### Computed mean nearest-neighbour distance and density for crystals of space group P4mm that contain oxygen

For 10 crystals of space group P4mm that contain oxygen, the table gives the mean nearest-neighbour distance and density as calculated with SevenNet-0 in SevenNet 0.13.0. The mean atomic mass follows from the formula and is not a calculated result.

```
crystal       mean atomic mass (u)  mean nearest-neighbour distance (Å)  density (g/cm³)
ZrHfPb2O6                    78.01                                2.155             8.71
NaHf2BiO6                    68.49                                2.112             7.95
Ba2HfTiO6                    59.70                                2.161             7.00
LaAg2SbSe2O2                 83.29                                2.525             6.96
ZrHfSn2O6                    60.31                                2.095             6.78
InCuO2                       52.59                                2.063             6.32
LiTaO3                       47.18                                1.965             6.19
Sr2ZrPbO6                    56.97                                2.209             6.13
IrWMoO9                      51.33                                1.909             6.02
ZrHfGe2O6                    51.10                                2.049             5.97
```

As a tendency, a higher density is found together with a higher mean atomic mass. Against this tendency, LaAg2SbSe2O2 has a higher mean atomic mass than NaHf2BiO6 (83.29 u and 68.49 u) and still a lower density (6.96 g/cm³ and 7.95 g/cm³).

With a volume per atom of 19.87 Å³ against 14.30 Å³ for NaHf2BiO6, LaAg2SbSe2O2 has the lower density even though its atoms are heavier. Going down the group in ZrHfGe2O6 5.97 g/cm³, ZrHfSn2O6 6.78 g/cm³, ZrHfPb2O6 8.71 g/cm³, with only one element replaced, the density increases throughout.